Calculated values of volume per atom and density for crystals that contain aluminium

We calculated the volume per atom and density of 16 crystals that contain aluminium with PET-OMAD-S+D3(BJ) as implemented in UPET, and the values are collected in the table. The mean atomic mass in the table was obtained from the chemical formula and was not a result of the calculations.

```
crystal     structure  volume per atom (Å³)  mean atomic mass (u)  density (g/cm³)
NaAlO2           R-3m                 9.249                  20.5             3.68
Al4C3            R-3m                11.246                  20.6             3.04
ScAl2N3          P3m1                11.462                  23.5             3.40
YAl5N6            R32                10.747                  25.7             3.96
AlCuO2       P6_3/mmc                 9.710                  30.6             5.24
Al3InN4          Pmm2                11.374                  31.5             4.59
YScAlN3          Imm2                11.129                  33.8             5.04
Al2InN3          P3m1                11.859                  35.1             4.92
ScTaVAlO8         I-4                 9.709                  36.0             6.15
AlCuS2          I-42d                17.539                  38.7             3.66
InAlN2         Pna2_1                12.497                  42.5             5.64
Al3SbP2          P3m1                22.374                  44.1             3.27
Al3InAs2P2       Fmm2                22.143                  50.9             3.82
Al2SbAs          P3m1                25.094                  62.7             4.15
Al3GaTeSe3         Cm                24.512                  64.4             4.36
Al3Ga2Sb5        Imm2                27.923                  82.9             4.93
```

When the crystals were compared pairwise, the one with the higher mean atomic mass usually also had the larger volume per atom. Compared with ScAl2N3, ScTaVAlO8 had a higher mean atomic mass (36.0 u against 23.5 u) but a smaller volume per atom (9.709 Å³ against 11.462 Å³), contrary to the trend. Among these crystals, the volume per atom reached its maximum of 27.923 Å³ for Al3Ga2Sb5 and its minimum of 9.249 Å³ for NaAlO2.